# Calculated mean nearest-neighbour distances for crystals of four elements

Below are calculated mean nearest-neighbour distances for 9 crystals of four elements. Method: PBE, program: SIESTA 5.4.2. The mean atomic mass is simply taken from each formula and isn't part of the calculated results.

```
crystal,structure,mean atomic mass (u),mean nearest-neighbour distance (Å)
HfTiRu2O8,P2/m,46.37,2.00
LaYAl2O6,R32,37.78,2.01
ScGa2InO6,P-3m1,39.52,2.01
CaMgZn2O4,P-42m,32.39,2.04
ZnIn2SnO4,P-3m1,59.72,2.11
RbLiTa2O6,P4/mmm,55.03,2.17
CaLuAl4Ge4,P2/m,61.35,2.64
Al9CuAgIr,P4mm,50.54,2.76
SbAs3Te5Se,Cm,106.35,2.86
```

On the whole, mean nearest-neighbour distance goes up with mean atomic mass: where the mean atomic mass is higher, the mean nearest-neighbour distance tends to be larger too. HfTiRu2O8 and CaMgZn2O4 go against this. HfTiRu2O8 has the higher mean atomic mass of the two (46.37 u against 32.39 u), yet its mean nearest-neighbour distance is smaller: 2.00 Å against 2.04 Å.